**Table of volume per atom and density for crystals of space group P-6m2**

The following table covers 10 crystals of space group P-6m2. Their volume per atom and density are not measured values but results of SCAN calculations that I carried out with VASP.

| crystal | volume per atom (Å³) | density (g/cm³) |
|---|---|---|
| NiRu2Mo | 13.18 | 11.2 |
| Li6AsP | 15.24 | 2.0 |
| InAgSn2 | 25.66 | 7.4 |
| NaMg14Nb | 22.25 | 2.1 |
| InAgBi2 | 28.29 | 9.4 |
| HfTiN2 | 10.46 | 10.1 |
| ZrHfN2 | 11.69 | 10.6 |
| Ti2W3N5 | 9.92 | 12.0 |
| Mg6InCd | 21.42 | 3.6 |
| HfTi | 19.42 | 9.7 |

Ti2W3N5 has the highest density in the table, at 12.0 g/cm³, while Li6AsP has the lowest, at 2.0 g/cm³. As a tendency, the volume per atom and the density run in opposite directions: the crystals whose volume per atom is larger mostly have a density that is lower. InAgBi2 does not fit this tendency: its volume per atom is larger than that of Li6AsP (28.29 Å³ against 15.24 Å³), yet its density is higher (9.4 g/cm³ against 2.0 g/cm³). The mean atomic mass of InAgBi2 is 160.2 u, and that of Li6AsP is 18.4 u. This difference in mass explains why InAgBi2 is denser than Li6AsP although each of its atoms occupies more volume. The 3 crystals that contain nitrogen have a mean density of 10.9 g/cm³, and the others one of 6.5 g/cm³.